We calculate the lattice parameter c and band gap of 11 crystals of space group R3m that contain arsenic with optB88-vdW in VASP, and the table below gives the results. We take the mean atomic mass from the formula, not from the calculations.

```
crystal    c (Å)  mean atomic mass (u)  band gap (eV)
ZnRuAs2   19.469                  79.1            0.0
Ga2AsP    19.476                  61.3            0.6
ScZnAsSe  20.819                  66.1            1.3
ZnBiAsSe  24.950                 107.1            0.2
Ga2AsN    18.272                  57.1            0.0
ZnPtAs2   18.775                 102.6            0.0
ZnTlAsSe  20.874                 105.9            0.0
B2SbAs    17.580                  54.6            0.8
Ga2SbAs   20.732                  84.0            0.0
ZnInAsSe  20.589                  83.5            0.0
AlInAs2   20.635                  72.9            0.3
```

The lattice parameter c tends to rise with the mean atomic mass: where the mean atomic mass is higher, the lattice parameter c is mostly larger too. The tendency does not hold for ZnPtAs2 and ScZnAsSe. Although ZnPtAs2 has the higher mean atomic mass of the two, 102.6 u against 66.1 u, its lattice parameter c of 18.775 Å is smaller than the 20.819 Å of ScZnAsSe. Of all entries, ZnBiAsSe shows the largest lattice parameter c (24.950 Å) and B2SbAs the smallest lattice parameter c (17.580 Å). Among the crystals that contain selenium, 4 in all, the mean lattice parameter c is 21.808 Å. For the rest it is 19.277 Å.